## Survey of elastic constant C44 and estimated Vickers hardness in crystals that contain antimony

The table lists the elastic constant C44 and estimated Vickers hardness of 11 crystals that contain antimony, calculated with PET-OMAD-S in UPET 0.3.1.

```
crystal     structure  C44 (GPa)  estimated Vickers hardness (GPa)
B4Sb2AsP          R3m       77.7                                13
B2SbAs            R3m       75.7                                12
Al4SbP2N        P-4m2       49.3                                 5
Al5SbAs4          R3m       29.8                                 5
Al4Sb3P         P-43m       38.1                                 4
Al2InSbAs2      I-4m2       37.9                                 4
AlGa2Sb2As       P3m1       25.5                                 4
AlGa3InSb5        R3m       21.5                                 4
In3SbAs2        I-4m2       29.4                                 3
Ga3In4BSb8       P3m1       18.9                                 3
AlIn4Sb5        I-4m2       28.3                                 3
```

Where the estimated Vickers hardness is higher, the elastic constant C44 is mostly higher too. AlGa3InSb5 and In3SbAs2 depart from this. AlGa3InSb5 has the higher estimated Vickers hardness (4 GPa against 3 GPa), yet its elastic constant C44 is lower (21.5 GPa against 29.4 GPa). Likewise, the estimated Vickers hardness of Al5SbAs4 is higher than that of Al4Sb3P (5 GPa against 4 GPa), but its elastic constant C44, at 29.8 GPa, is lower than that of Al4Sb3P (38.1 GPa). Of all entries, B4Sb2AsP has the highest elastic constant C44, at 77.7 GPa. Ga3In4BSb8 has the lowest, at 18.9 GPa.